### Sheets that contain selenium: band gap, electron affinity and ionisation energy

Calculated with LAK in VASP 6.6.1, the band gap, electron affinity and ionisation energy of 10 sheets that contain selenium are summarized in the following table. All calculations were performed on structures relaxed beforehand with rev-vdW-DF2.

```
crystal           form  band gap (eV)  electron affinity (eV)  ionisation energy (eV)
ZrSe2         2 layers            0.8                     5.1                    5.95
PtSn3Se8      2 layers            1.3                     4.8                    6.08
PdSeO3    single layer            1.5                     4.0                    5.50
CdPSe3    single layer            2.2                     3.9                    6.03
Ge4TeSe3      2 layers            0.8                     3.4                    4.20
GeSe          2 layers            1.3                     3.3                    4.62
Ge2SeS        2 layers            1.4                     3.3                    4.71
Sn2SeS        2 layers            1.1                     3.2                    4.34
B2SeC         2 layers            0.9                     3.1                    4.00
SnSe      single layer            1.3                     3.0                    4.29
```

With few exceptions, the ionisation energy is higher where the electron affinity is larger. One departure from this trend involves Ge4TeSe3 and Sn2SeS: although the electron affinity of Ge4TeSe3 is larger (3.4 eV versus 3.2 eV), its ionisation energy, 4.20 eV, is lower than that of Sn2SeS, 4.34 eV.